# Films with (11-20) faces: electron affinity, ionisation energy and minimum direct gap

The 8 films with (11-20) faces in the table below are compared by their electron affinity, ionisation energy and minimum direct gap, which were computed with GPAW 26.7.0 at the LDA level. For the structures, I used geometries that had been relaxed earlier with PBE.

\begin{tabular}{lrrrrr}
\hline
crystal & crystal structure & film & electron affinity (eV) & ionisation energy (eV) & minimum direct gap (eV) \\
\hline
MgZnO2(11-20) & R3m & 9.8 Å & 4.19 & 5.972 & 1.9 \\
GaAlN2(11-20) & P3m1 & 4.8 Å & 4.28 & 5.773 & 1.5 \\
MgCd2Te2Se(11-20) & P3m1 & 9.1 Å & 4.22 & 5.761 & 1.5 \\
GaInP2(11-20) & R3m & 4.1 Å & 3.93 & 5.744 & 1.9 \\
AlInP2(11-20) & R3m & 10.1 Å & 4.46 & 5.559 & 1.3 \\
In2AsP(11-20) & R3m & 6.4 Å & 4.63 & 5.213 & 0.8 \\
InSb(11-20) & wurtzite & 7.0 Å & 4.28 & 5.002 & 1.1 \\
GaInSb2(11-20) & R3m & 6.8 Å & 4.54 & 4.721 & 0.4 \\
\hline
\end{tabular}

Of all the crystals in the table, In2AsP(11-20) has the largest electron affinity at 4.63 eV, while GaInP2(11-20) has the smallest electron affinity at 3.93 eV. The minimum direct gap and the electron affinity appear to be inversely linked, since a larger minimum direct gap generally comes with a smaller electron affinity in this set. Not all crystals fit this pattern, as the case of AlInP2(11-20) and InSb(11-20) shows: the minimum direct gap of AlInP2(11-20) is larger (1.3 eV against 1.1 eV), while its electron affinity is larger (4.46 eV against 4.28 eV).